Table 1 gives calculated values of band gap, maximum atomic spin moment and mean nearest-neighbour distance for 9 crystals of space group R3. The calculations used PBEsol and were run in GPAW.

| crystal | band gap (eV) | max. spin moment of an atom (μB) | mean nearest-neighbour distance (Å) |
|---|---|---|---|
| LaFe2RuO6 | 0.0 | 3.5 | 1.991 |
| BaSrLaRuO6 | 0.2 | 2.0 | 2.126 |
| ScFeBi2O6 | 0.9 | 3.9 | 2.062 |
| MnCdCu2Cl6 | 1.5 | 4.3 | 2.299 |
| FeRuBi2O6 | 0.0 | 3.6 | 2.072 |
| Ti2FeNiO6 | 0.0 | 3.6 | 1.918 |
| InFe3O6 | 0.5 | 3.7 | 1.950 |
| NbCr2AlS6 | 0.0 | 2.4 | 2.366 |
| Al2FeBiO6 | 0.7 | 3.9 | 1.950 |

Crystals that contain ruthenium number 3 in this table. Their mean band gap is 0.1 eV, compared with 0.6 eV for the others. Where the maximum atomic spin moment is larger, the band gap is usually larger as well. FeRuBi2O6 runs against this tendency when compared with BaSrLaRuO6. Its maximum atomic spin moment is larger, with 3.6 μB as opposed to 2.0 μB. Its band gap, however, is smaller, with 0.0 eV as opposed to 0.2 eV.